# Computed band gaps of crystals that contain gallium

Calculations with G0W0@LDA in ABINIT 10.8.3 were carried out for 10 crystals that contain gallium. The table lists the resulting band gaps. The structures were not relaxed in these runs. They had been relaxed earlier with PBEsol. No calculation was needed for the mean atomic mass, which followed from the formula.

| crystal | structure | mean atomic mass (u) | band gap (eV) |
|---|---|---|---|
| CaGaSiH | P3m1 | 34.72 | 0.675 |
| NbGaO4 | Cmmm | 37.77 | 3.066 |
| AlGaInN3 | P3m1 | 42.26 | 1.813 |
| SrGaSiH | P3m1 | 46.61 | 0.811 |
| YGaN2 | P3m1 | 46.66 | 1.801 |
| GaInN2 | P3m1 | 53.14 | 0.997 |
| BaGaSiH | P3m1 | 59.04 | 0.767 |
| Ga2AsP | P3m1 | 61.34 | 1.271 |
| AlGa2As3 | P3m1 | 65.20 | 1.207 |
| GaAs | wurtzite | 72.32 | 0.957 |

The largest band gap in the table belonged to NbGaO4, at 3.066 eV, and the smallest to CaGaSiH, at 0.675 eV. The band gap and the mean atomic mass appeared unrelated for this set. Of the entries, 3 contain silicon. Their mean band gap was 0.751 eV, against 1.587 eV for the others. The band gap showed no steady direction down the group: CaGaSiH 0.675 eV, SrGaSiH 0.811 eV, BaGaSiH 0.767 eV.